Band gap, density and lattice parameter a of crystals of space group P-4m2 that contain selenium

For 11 crystals of space group P-4m2 that contain selenium, band gap, density and lattice parameter a were computed using LDA in VASP 6.6.1, and the results are collected below.

| crystal | band gap (eV) | density (g/cm³) | a (Å) |
|---|---|---|---|
| InAgSe2 | 0.000 | 6.0 | 4.1790 |
| ZnHgSe2 | 0.000 | 7.1 | 4.0986 |
| Hg2SeS | 0.000 | 8.0 | 4.2133 |
| HgCdSe2 | 0.000 | 7.0 | 4.2863 |
| Cd2TeSe | 0.356 | 5.9 | 4.4092 |
| MgHgSe2 | 0.548 | 5.9 | 4.2671 |
| CsKCdSe2 | 0.869 | 4.5 | 4.8238 |
| MgCdSe2 | 1.407 | 4.6 | 4.2239 |
| CsKMgSe2 | 1.530 | 3.7 | 4.7546 |
| Zn2SeS | 1.585 | 5.0 | 3.8464 |
| MgZnSe2 | 1.768 | 4.4 | 4.0362 |

- Broadly, where the band gap is larger, the density is lower.
- Zn2SeS and CsKCdSe2 go against this: Zn2SeS has the larger band gap (1.585 eV against 0.869 eV), yet its density is higher, 5.0 g/cm³ against 4.5 g/cm³.
- Splitting the table, the 4 crystals that contain mercury give a mean density of 7.0 g/cm³, and the remaining ones 4.9 g/cm³.